Calculations with PBE+U in VASP supplied the lattice parameters a of the 14 crystals of space group P-31m shown in the table. The mean atomic mass is given by the composition alone and requires no calculation of the crystal.

```
crystal      mean atomic mass (u)  a (Å)
K2Fe2Si2O7                   27.5   5.19
K2Mn4O7                      31.5   5.27
LiCr2IO6                     33.4   5.02
Rb2Fe2Si2O7                  34.7   5.27
Rb2Ni2Si2O7                  35.1   5.20
Rb2Co2Si2O7                  35.2   5.23
Rb2Cr2Ni2O7                  38.8   5.31
Rb2Ni2Ge2O7                  42.0   5.31
Cs2Fe2Si2O7                  42.0   5.48
Rb2Co2Ge2O7                  42.0   5.35
Cs2Ni4O7                     47.1   5.42
Cs2Ni2Ge2O7                  49.3   5.45
V2Ag5O6                      56.7   5.49
Ni3Ag2Pb2O6                  69.4   6.16
```

A higher mean atomic mass tends to go with a larger lattice parameter a, although not in every case. Take Rb2Ni2Si2O7 and K2Mn4O7. The mean atomic mass of Rb2Ni2Si2O7 is higher, 35.1 u against 31.5 u, but its lattice parameter a, 5.20 Å, is smaller than that of K2Mn4O7, 5.27 Å.